### A comparison of crystals of space group Ima2 that contain fluorine by lattice parameter b and volume per atom

In the table I have put together the lattice parameter b and volume per atom of 9 crystals of space group Ima2 that contain fluorine. I calculated every value myself in VASP at the PBE+U level.

| crystal | b (Å) | volume per atom (Å³) |
|---|---|---|
| Na2InCoF7 | 7.76 | 14.2 |
| ZnCrTl2F7 | 8.47 | 16.2 |
| Li2GaNiF7 | 6.78 | 12.1 |
| Li2CrHgF7 | 6.66 | 12.8 |
| Li2InCoF7 | 6.97 | 13.5 |
| VZnTl2F7 | 8.51 | 16.4 |
| Na2FeHgF7 | 7.78 | 15.5 |
| Li2ZnNiF7 | 6.81 | 12.3 |
| Na2CaCrF7 | 7.65 | 15.3 |

Crystals with a larger lattice parameter b mostly have a larger volume per atom as well, though this is a tendency and not a strict rule. I noticed at least one case that does not fit. With 7.76 Å, the lattice parameter b of Na2InCoF7 is larger than the 7.65 Å of Na2CaCrF7, but the volume per atom of Na2InCoF7 is smaller, at 14.2 Å³ against 15.3 Å³.

The mean volume per atom is 12.7 Å³ among the 4 crystals that contain lithium and 15.5 Å³ among those that do not. The volume per atom ranges from 12.1 Å³ for Li2GaNiF7 to 16.4 Å³ for VZnTl2F7.